Using VASP 6.6.1 with TPSS, minimum direct gaps were calculated for 8 crystals of three elements. The table gives the results. Before these calculations, all structures had been relaxed using PBEsol. Mean atomic mass follows from the chemical formula alone and is given for comparison.

\begin{tabular}{lrr}
\hline
crystal & mean atomic mass (u) & minimum direct gap (eV) \\
\hline
CdHgS2 (R3m) & 94 & 0.29 \\
Sr2GeTe3 (P-3m1) & 105 & 1.03 \\
ZrTiO4 (Pmma) & 34 & 2.31 \\
KNbO3 (P4mm) & 36 & 2.41 \\
SnC2O6 (C222) & 27 & 2.55 \\
NbSbO4 (Pnna) & 46 & 2.77 \\
Al3GaO6 (R3) & 25 & 5.05 \\
KClO3 (P2\_1/m) & 25 & 5.72 \\
\hline
\end{tabular}

Broadly, where the minimum direct gap is larger, the mean atomic mass is lower. Not every pair fits. NbSbO4 has 2.77 eV for the minimum direct gap and ZrTiO4 has 2.31 eV, but the mean atomic mass of NbSbO4 (46 u) is higher than that of ZrTiO4 (34 u). The minimum direct gap ranges from 0.29 eV for CdHgS2 to 5.72 eV for KClO3.